# Calculated change in volume per atom, maximum atomic spin moment and maximum gap near the Fermi level of point defects in crystals that contain silicon

The following table contains calculated values of the change in volume per atom, maximum atomic spin moment and maximum gap near the Fermi level for 6 point defects in crystals that contain silicon. The calculations were carried out in the unnamed plane-wave code with HSE06.

| crystal | crystal structure | defect | change in volume (%) | max. spin moment of an atom (μB) | max. gap near the Fermi level (eV) |
|---|---|---|---|---|---|
| SiO2 | C2/c | Br-doped, cell of 36 atoms | 7.8 | 0.137 | 3.19 |
| HfSiO4 | I4_1/amd | Ba-doped, cell of 48 atoms | 4.0 | 0.232 | 5.83 |
| MgSiN2 | Pna2_1 | 3.12% Se | 2.9 | 0.088 | 2.96 |
| BaSi2 | Pnma | 6.25% Cl | 0.7 | 0.121 | 0.52 |
| Y2Si2O7 | P2_1/m | Fe-doped, cell of 44 atoms | 0.5 | 3.096 | 2.63 |
| SiN2 | Pa-3 | Co-doped, cell of 48 atoms | 0.4 | 1.015 | 2.69 |

A larger maximum gap near the Fermi level tends to go with a larger change in volume per atom in this table. This does not hold for Co-doped SiN2 and BaSi2 with 6.25% Cl. The maximum gap near the Fermi level of Co-doped SiN2 is larger (2.69 eV against 0.52 eV), but its change in volume per atom is smaller (0.4 % against 0.7 %). A mean maximum gap near the Fermi level of 3.88 eV is found for the 3 crystals that contain oxygen, compared with 2.06 eV for the rest.